Films that contain chlorine: electron affinity and ionisation energy

The table lists the electron affinity and ionisation energy of 6 films that contain chlorine. All values were calculated with PBEsol in VASP. The geometries come from an earlier relaxation with LDA.

| crystal | crystal structure | film | electron affinity (eV) | ionisation energy (eV) |
|---|---|---|---|---|
| CsLiGeCl6(111) | – | 11 Å, Li at the surface | 5.721 | 7.7 |
| CsAgGeCl6(111) | – | 11 Å, Ag at the surface | 5.638 | 7.2 |
| CsCuGeCl6(111) | – | 11 Å, Cu at the surface | 6.535 | 6.7 |
| Cs2GeCl6(111) | – | 11 Å, Cs at the surface | 4.229 | 6.5 |
| RbKCl2(110) | P4/mmm | 6.3 Å | 1.108 | 6.0 |
| Ba2PCl(11-20) | R-3m | 6.8 Å | 2.399 | 2.9 |

Of all crystals in the table, CsLiGeCl6(111) has the highest ionisation energy, at 7.7 eV. The lowest ionisation energy belongs to Ba2PCl(11-20), at 2.9 eV. The electron affinity and the ionisation energy tend to go together. A larger electron affinity mostly comes with a higher ionisation energy. An exception appears with CsCuGeCl6(111) and CsLiGeCl6(111). Of the two, CsCuGeCl6(111) has the larger electron affinity: 6.535 eV versus 5.721 eV. Its ionisation energy, however, is lower: 6.7 eV versus 7.7 eV.